## Table of energy above the bulk and effective electron mass for sheets that contain cadmium

Using r2SCAN+D3(BJ) as implemented in GPAW 26.7.0, the energy above the bulk and effective electron mass of 6 sheets that contain cadmium were calculated. The results are shown below.

| crystal | form | energy above the bulk (J/m²) | electron mass (mₑ) |
|---|---|---|---|
| CdH2O2 | 3 layers | 0.606 | 0.33 |
| CdCl2 | 5 layers | 0.199 | 0.38 |
| ZnCdBr2Cl2 | single layer | 0.195 | 0.41 |
| Cd2I3Cl | 3 layers | 0.177 | 0.43 |
| CdI2 | single layer | 0.190 | 0.47 |
| MgCd2Cl6 | single layer | 0.185 | 0.50 |

Among these crystals, CdH2O2 has the highest energy above the bulk, at 0.606 J/m², and Cd2I3Cl the lowest, at 0.177 J/m². Taken as a whole, the table shows a tendency for the energy above the bulk to be lower in crystals whose effective electron mass is larger. For CdI2 (effective electron mass 0.47 mₑ, energy above the bulk 0.190 J/m²) and Cd2I3Cl (effective electron mass 0.43 mₑ, energy above the bulk 0.177 J/m²), the tendency fails: the larger effective electron mass belongs to CdI2, yet its energy above the bulk is higher.